Calculated band gaps of crystals of space group P4mm that contain nitrogen

For 6 crystals of space group P4mm that contain nitrogen, we calculated the band gaps with MS2, using GPAW 26.7.0. The results are collected in the table below. Before these calculations, the structures had been relaxed with r2SCAN. Unlike the other columns, the mean atomic mass is simply worked out from the formula.

| crystal | band gap (eV) | mean atomic mass (u) |
|---|---|---|
| ZrHf2MoN4 | 0.000 | 75.02 |
| Ba2VBiN4 | 0.000 | 73.83 |
| Ba2VSbN4 | 0.000 | 62.92 |
| Y2ScInN4 | 0.723 | 49.20 |
| ScGa2InN4 | 0.998 | 44.41 |
| ScAl2InN4 | 0.922 | 33.72 |

In most cases, the crystal with the larger band gap has the lower mean atomic mass. Compare ScGa2InN4 and ScAl2InN4: ScGa2InN4 has a larger band gap, 0.998 eV against 0.922 eV, and still its mean atomic mass of 44.41 u is higher than the 33.72 u of ScAl2InN4. Averaged over the 3 crystals that contain indium, the band gap is 0.881 eV. For the rest it is 0.000 eV.